Here are the density of states near the Fermi level, volume per atom and density I calculated for 8 crystals that contain zinc, using PBEsol as implemented in VASP. The mean atomic mass follows from the formula of each crystal and is not one of the calculated results.

\begin{tabular}{lrrrrr}
\hline
crystal & structure & mean atomic mass (u) & DOS within 0.2 eV of the Fermi level (states/eV per atom) & volume per atom (Å³) & density (g/cm³) \\
\hline
ZnHg3 & Fm-3m & 166.79 & 0.29 & 21.609 & 12.817 \\
Zn4TeSe3 & Pm-3m & 78.25 & 0.38 & 19.495 & 6.665 \\
NaZn2 & P6/mmm & 51.25 & 0.34 & 18.046 & 4.716 \\
Zn2Al3In & Fmm2 & 54.42 & 0.38 & 17.463 & 5.175 \\
MgZnPd & Imma & 65.37 & 0.32 & 15.933 & 6.813 \\
BaZnCd2O4 & P4/mmm & 61.44 & 0.10 & 15.126 & 6.745 \\
NbZn3 & Cu3Au type & 72.26 & 0.34 & 14.580 & 8.230 \\
TiZn2Pd & P4/mmm & 71.26 & 0.81 & 14.390 & 8.223 \\
\hline
\end{tabular}

The mean atomic mass and the density broadly go together here, so that a higher mean atomic mass usually comes with a higher density. An example that does not follow the pattern is Zn4TeSe3, whose mean atomic mass of 78.25 u exceeds the 65.37 u of MgZnPd, while the density of Zn4TeSe3 (6.665 g/cm³) is lower than that of MgZnPd (6.813 g/cm³). No crystal in the table has a density above that of ZnHg3, which is 12.817 g/cm³, or below that of NaZn2, which is 4.716 g/cm³.